This table gives calculated densities of states near the Fermi level of 13 crystals that contain platinum. The calculations were done with optB88-vdW in CP2K. All structures were taken from an earlier relaxation with PBE. The mean atomic mass is not a calculated result. It follows from the chemical formula.

```
crystal        structure  mean atomic mass (u)  DOS within 0.2 eV of the Fermi level (states/eV per atom)
PtRu2               Immm                   132                                                       0.82
LuPtBi      half-Heusler                   193                                                       0.08
PtGe                Pnma                   134                                                       0.26
Pt3Ir             P4/mmm                   194                                                       1.68
NiPtSi2           Pmn2_1                    77                                                       0.27
PtSb2              P-3m1                   146                                                       0.60
TiPtSi2           Pmn2_1                    75                                                       0.43
NiPtSiGe          P2_1/m                    89                                                       0.37
ZrPtAs2Cl2          P2/m                    85                                                       0.35
Hf2CuPt           P4/mmm                   154                                                       0.75
Pt2SiGe           Pmc2_1                   123                                                       0.25
Zn5Pt3              Pmm2                   114                                                       0.33
HfPtSi2           Pmc2_1                   107                                                       0.49
```

Knowing the mean atomic mass of a crystal in this table says little about its density of states near the Fermi level. LuPtBi and Pt3Ir have nearly the same mean atomic mass (193 u and 194 u) but clearly different densities of states near the Fermi level (0.08 states/eV per atom and 1.68 states/eV per atom). The density of states near the Fermi level ranges from 0.08 states/eV per atom for LuPtBi to 1.68 states/eV per atom for Pt3Ir.